Calculations with PBEsol in the unnamed plane-wave code give the mean nearest-neighbour distance, density of states near the Fermi level and band gap for each of the 10 films that contain calcium in the table.

```
crystal	crystal structure	film	mean nearest-neighbour distance (Å)	DOS within 0.2 eV of the Fermi level (states/eV per atom)	band gap (eV)
BaSrCa8(110)	P4/m	12.4 Å	3.8247	1.3	0.0
CaLi2(10-10)	P6_3/mmc	5.3 Å	3.1282	0.8	0.0
CaMg2(10-10)	P6_3/mmc	16.2 Å	3.2121	0.8	0.0
CaCo2Si2(100)	–	10 Å, Co at the surface	2.3712	0.7	0.0
CaNiGe(100)	P4/nmm	6.2 Å	2.5113	0.7	0.0
CaRuO3(100)	Pnma	11.1 Å	2.0095	0.6	0.0
CaSb2(100)	Cmcm	6.8 Å	3.0621	0.5	0.0
CaMnBi2(100)	P4/nmm	4.5 Å	2.8998	0.5	0.0
SrCaVO4(001)	–	13 Å, Ca at the surface	2.0706	0.4	0.0
CaVO3(100)	–	8 Å, O at the surface	1.9243	0.3	0.0
```

Of the crystals in the table, BaSrCa8(110) has the largest mean nearest-neighbour distance (3.8247 Å) and CaVO3(100) has the smallest mean nearest-neighbour distance (1.9243 Å). On the whole, the density of states near the Fermi level and the mean nearest-neighbour distance rise together: where the density of states near the Fermi level is higher, the mean nearest-neighbour distance is mostly larger too. The trend does not hold for CaCo2Si2(100) and CaSb2(100). Although CaCo2Si2(100) has the higher density of states near the Fermi level, 0.7 states/eV per atom compared with 0.5 states/eV per atom, its mean nearest-neighbour distance of 2.3712 Å is smaller than that of CaSb2(100), 3.0621 Å.